Surface energy and mean nearest-neighbour distance for a set of films with (100) faces

The following values of the surface energy and mean nearest-neighbour distance refer to 14 films with (100) faces and were obtained from PET-OMAD-S calculations performed with UPET.

| crystal | crystal structure | film | surface energy (J/m²) | mean nearest-neighbour distance (Å) |
|---|---|---|---|---|
| MoP2(100) | C2/m | 14.7 Å | 1.699 | 2.39 |
| LaRhGe3(100) | I4mm | 4.4 Å | 0.989 | 2.57 |
| Au2SnTe3(100) | Imm2 | 4.6 Å | 0.183 | 2.67 |
| TaWSi2Ge2(100) | C2/m | 12.3 Å | 1.784 | 2.62 |
| WSiGe(100) | I4mm | 9.9 Å | 2.431 | 2.60 |
| Al3Ga2Sb5(100) | C2 | 19.4 Å | 0.821 | 2.66 |
| GaRu2P(100) | P2_1 | 4.8 Å | 1.593 | 2.34 |
| VRh8(100) | I4/mmm | 8.0 Å | 2.676 | 2.57 |
| PdF4(100) | I4_1md | 9.9 Å | 0.647 | 1.89 |
| Cd5Se2S3(100) | I-4m2 | 6.3 Å | 0.412 | 2.51 |
| GaAlN2(100) | Pca2_1 | 11.0 Å | 1.975 | 1.86 |
| TiAl2Cu(100) | Pmn2_1 | 6.2 Å | 1.710 | 2.56 |
| Nb2AsP(100) | Imm2 | 5.1 Å | 2.573 | 2.48 |
| Si2Ge3Pb(100) | I-4m2 | 6.2 Å | 0.776 | 2.53 |

Among the crystals listed, VRh8(100) has the highest surface energy, at 2.676 J/m², and Au2SnTe3(100) the lowest, at 0.183 J/m². The values of the surface energy and of the mean nearest-neighbour distance appear largely unrelated in the present selection.